Young's modulus and transverse speed of sound for a set of crystals of space group C2

The table lists Young's modulus and transverse speed of sound for 21 crystals of space group C2, calculated with MACE-MPA-0 in MACE.

| crystal | Young's modulus (GPa) | transverse speed of sound (km/s) |
|---|---|---|
| ZrHfTi4N6 | 336 | 4.275 |
| TaNb3P4 | 293 | 3.854 |
| Si2GeO6 | 88 | 3.542 |
| Ta3NbGa4O16 | 202 | 3.230 |
| Hf4NbAlC6 | 392 | 3.896 |
| SiGe7Sn2C10 | 250 | 4.134 |
| CoPd5C2 | 94 | 1.849 |
| Mo3SiGe5 | 278 | 3.658 |
| Al2B3As5 | 107 | 3.065 |
| AuSnAs | 35 | 1.270 |
| Hf3Si3N8 | 151 | 2.756 |
| LaTa2AlO8 | 134 | 2.819 |
| HfWO5 | 165 | 2.796 |
| Cu4PdSn | 92 | 1.890 |
| FeNi2Pd2Pt | 208 | 2.594 |
| Na3LiAl4O8 | 108 | 4.069 |
| LuYSi2O7 | 166 | 3.571 |
| Ti7CrCN3 | 233 | 4.365 |
| Al2Ga2GeSb2Te | 61 | 2.266 |
| Ta3Si4Ge2 | 351 | 3.789 |
| Mg2Ge2AsP3 | 62 | 2.652 |

Sorting by Young's modulus roughly sorts by transverse speed of sound as well, with higher transverse speeds of sound mostly among crystals of higher Young's modulus. The tendency fails for FeNi2Pd2Pt compared with Si2GeO6. Its Young's modulus is higher (208 GPa against 88 GPa), but its transverse speed of sound is lower (2.594 km/s against 3.542 km/s).

Likewise, Ta3NbGa4O16 has a higher Young's modulus than Na3LiAl4O8 (202 GPa vs. 108 GPa), while its transverse speed of sound is lower (3.230 km/s vs. 4.069 km/s). Averaged over the 3 crystals that contain palladium, the transverse speed of sound is 2.111 km/s, against 3.334 km/s for the rest. No crystal in the table exceeds Ti7CrCN3 in transverse speed of sound (4.365 km/s), and none falls below AuSnAs (1.270 km/s). Such calculations cannot tell whether all of these crystals can be prepared. Some of them are known only on paper.